We start with a table of 9 films that contain oxygen. Its columns show the electron affinity and band gap, each calculated with GPAW at the PBE level. A separate method, PBEsol, was used to relax the crystal structures before these calculations were run.

```
crystal	crystal structure	film	electron affinity (eV)	band gap (eV)
Li2GeO3(100)	Cmc2_1	4.8 Å	2.3	3.758
AlHO2(001)	Pa-3	11.9 Å	2.6	4.314
Ta2O5(100)	Pmmn	3.8 Å	3.9	2.791
ZnO(001)	rock salt	6.4 Å	4.3	0.777
SnSiO4(100)	P-42_1m	4.5 Å	5.1	2.655
CaSb2O6(11-20)	P-31m	5.3 Å	5.3	1.821
In2Ge2O7(110)	C2/m	15.7 Å	5.6	1.621
PbO2(100)	Pbcn	7.6 Å	7.1	0.465
WTeO6(10-10)	R-3	4.4 Å	7.6	1.000
```

As a rule, crystals with a larger electron affinity have a smaller band gap, though there are exceptions. Compare CaSb2O6(11-20) with ZnO(001). Although CaSb2O6(11-20) has the larger electron affinity of the two (5.3 eV and 4.3 eV), its band gap of 1.821 eV is larger than the 0.777 eV of ZnO(001).